This section treats 9 crystals that contain tellurium. The table gives their Poisson's ratio and density, each computed with PET-OMAD-S+D3(BJ) in UPET 0.3.1.

| crystal | structure | Poisson's ratio | density (g/cm³) |
|---|---|---|---|
| Mo4Te3Se2S3 | Pm | 0.270 | 7.278 |
| Zn3Te2Se | Imm2 | 0.316 | 5.846 |
| GaAg2BTeSe3 | P1 | 0.343 | 6.379 |
| MoTeSe | Pmma | 0.244 | 8.044 |
| Mg4Te3Se | Pmm2 | 0.382 | 3.842 |
| Mo4TeSe4S3 | Cm | 0.242 | 6.962 |
| Bi2Sb2Te2Se3S | Cm | 0.280 | 7.344 |
| Zn3Te2Se | P3m1 | 0.313 | 5.825 |
| CrTeO6 | Pm | 0.286 | 3.961 |

Among these crystals, Mg4Te3Se has the highest Poisson's ratio, 0.382, and Mo4TeSe4S3 the lowest, 0.242. Crystals with a higher density mostly have a lower Poisson's ratio. Compare GaAg2BTeSe3 with CrTeO6. The density of GaAg2BTeSe3 is higher (6.379 g/cm³ against 3.961 g/cm³), while its Poisson's ratio is higher (0.343 against 0.286). A comparison of Bi2Sb2Te2Se3S with Mo4TeSe4S3 gives one more exception. The density is higher for Bi2Sb2Te2Se3S (7.344 g/cm³) than for Mo4TeSe4S3 (6.962 g/cm³), but the Poisson's ratio is higher for Bi2Sb2Te2Se3S (0.280) than for Mo4TeSe4S3 (0.242). If we separate the 3 crystals that contain molybdenum from the rest, their mean Poisson's ratio is 0.252, against 0.320 for the remainder.